## Point defects in crystals that contain sulfur: change in volume per atom, distance to the site's neighbours and substitution energy

Below are 13 point defects in crystals that contain sulfur. Their change in volume per atom, distance to the site's neighbours and substitution energy were calculated with MACE-MPA-0+D3(BJ). The program was MACE 0.3.16.

\begin{tabular}{lrrrrr}
\hline
crystal & crystal structure & defect & change in volume (\%) & mean distance to neighbours (Å) & substitution energy (eV) \\
\hline
ZrHfSe3S3 & Pm & As-doped, cell of 32 atoms & 0.06 & 2.8024 & 1.90 \\
WSeS & P-6m2 & Sb-doped, cell of 36 atoms & 1.40 & 2.7362 & 2.66 \\
AlAgS2 & I-42d & Pb-doped, cell of 32 atoms & 3.29 & 2.6642 & 2.83 \\
Cd4TeSeS2 & P3m1 & Au-doped, cell of 32 atoms & -0.54 & 2.5836 & 1.68 \\
W2SeS3 & P-3m1 & As-doped, cell of 36 atoms & -0.37 & 2.5679 & 1.09 \\
MoSeS & Cm & As-doped, cell of 24 atoms & 0.48 & 2.5407 & 1.74 \\
Mo4TeSe5S2 & P3m1 & Cl-doped, cell of 36 atoms & 0.85 & 2.5366 & 0.39 \\
Hf2SnSe3S3 & P3m1 & Al-doped, cell of 36 atoms & -3.33 & 2.4790 & -0.88 \\
Cd5SeS4 & Cm & Mn-doped, cell of 30 atoms & -1.08 & 2.4567 & 0.06 \\
BiSI & Pnma & Hf-doped, cell of 24 atoms & 0.39 & 2.4350 & -1.95 \\
Mo4Te3S5 & P3m1 & P-doped, cell of 48 atoms & -0.16 & 2.4145 & 1.52 \\
WMoSe2S2 & P-6m2 & Re-doped, cell of 24 atoms & 0.74 & 2.3944 & 1.18 \\
CuInS2 & P6\_3/mmc & Cd-doped, cell of 32 atoms & 1.04 & 2.3284 & 0.14 \\
\hline
\end{tabular}

The substitution energy ranges from -1.95 eV for Hf-doped BiSI to 2.83 eV for Pb-doped AlAgS2. As a rule, a larger distance to the site's neighbours goes with a higher substitution energy in this table.

Not every pair follows the trend. For Al-doped Hf2SnSe3S3, the distance to the site's neighbours is 2.4790 Å and the substitution energy is -0.88 eV. For Re-doped WMoSe2S2, they are 2.3944 Å and 1.18 eV. So Al-doped Hf2SnSe3S3 has the larger distance to the site's neighbours but the lower substitution energy. Cl-doped Mo4TeSe5S2 and P-doped Mo4Te3S5 also depart from the tendency: Cl-doped Mo4TeSe5S2 has the larger distance to the site's neighbours (2.5366 Å against 2.4145 Å), yet its substitution energy is lower (0.39 eV against 1.52 eV).

The defects are neutral. Their energies are for atoms exchanged with the pure elements.